### Maximum atomic spin moment and maximum gap near the Fermi level for a set of point defects in crystals that contain tantalum

Listed here are maximum atomic spin moment and maximum gap near the Fermi level for 10 point defects in crystals that contain tantalum. They were obtained from calculations with VASP at the HSE06 level. The crystal structures had been relaxed with r2SCAN before these calculations.

| crystal | crystal structure | defect | max. spin moment of an atom (μB) | max. gap near the Fermi level (eV) |
|---|---|---|---|---|
| Ta3N5 | Cmcm | Ru-doped, cell of 48 atoms | 2.0 | 1.397 |
| Ba2TaBiO6 | R-3 | Ta-on-Bi antisite, cell of 40 atoms | 1.2 | 2.314 |
| Ta2O5 | Pmmn | 25% Al | 0.9 | 0.964 |
| KTaO3 | cubic perovskite | 16.7% N | 0.6 | 0.808 |
| Lu2TaNbO8 | P2 | Lu vacancy (site 1 of 2), cell of 23 atoms | 0.5 | 2.564 |
| Ba3MgTaNbO9 | P3m1 | Ba vacancy (site 1 of 3), cell of 29 atoms | 0.5 | 3.366 |
| MgTaNbO6 | P-42_1m | W-doped, cell of 36 atoms | 0.5 | 3.068 |
| TaVO5 | Pnma | H interstitial, cell of 29 atoms | 0.4 | 3.190 |
| TaInO4 | P2/c | Ge-doped, cell of 24 atoms | 0.4 | 3.717 |
| YTaO4 | P2/c | Ca-doped, cell of 24 atoms | 0.1 | 5.201 |

In this table the maximum atomic spin moment is largest for Ru-doped Ta3N5 and smallest for Ca-doped YTaO4, with values of 2.0 μB and 0.1 μB. In general, the maximum gap near the Fermi level is smaller where the maximum atomic spin moment is larger. The relation is a tendency, not a rule. Ru-doped Ta3N5 and KTaO3 with 16.7% N do not follow this tendency. Ru-doped Ta3N5 has the larger maximum atomic spin moment (2.0 μB against 0.6 μB), but its maximum gap near the Fermi level (1.397 eV) is larger than that of KTaO3 with 16.7% N (0.808 eV).